### Band gap and net spin moment per atom of crystals that contain oxygen

We calculated the band gap and net spin moment per atom of 10 crystals that contain oxygen with PBE+U, using GPAW, and collected the results in the table. The structures used here come from an earlier relaxation with PBE, a different method. Unlike the other columns, the mean atomic mass comes from the chemical formula, not from the calculations.

```
crystal,structure,mean atomic mass (u),band gap (eV),net moment per atom (μB)
LiCuPt2O6,R32,55.7,0.00,0.00
MnSnO3,R3c,44.3,0.00,1.00
CaVO3,cubic perovskite,27.8,0.00,0.20
MnZnSO,P3m1,42.1,0.63,1.25
YFeO3,R3c,38.5,1.03,1.00
MnSe2O6,P2_1/c,34.3,1.50,0.33
TiMn2SnO6,R3,37.2,1.65,0.00
Cs2VBiO4,C2,73.7,1.69,0.25
CrFeO3,R32,31.2,2.65,0.00
FeSO4,Cmcm,25.3,3.46,0.67
```

Knowing the band gap of a crystal here tells you little about its net spin moment per atom.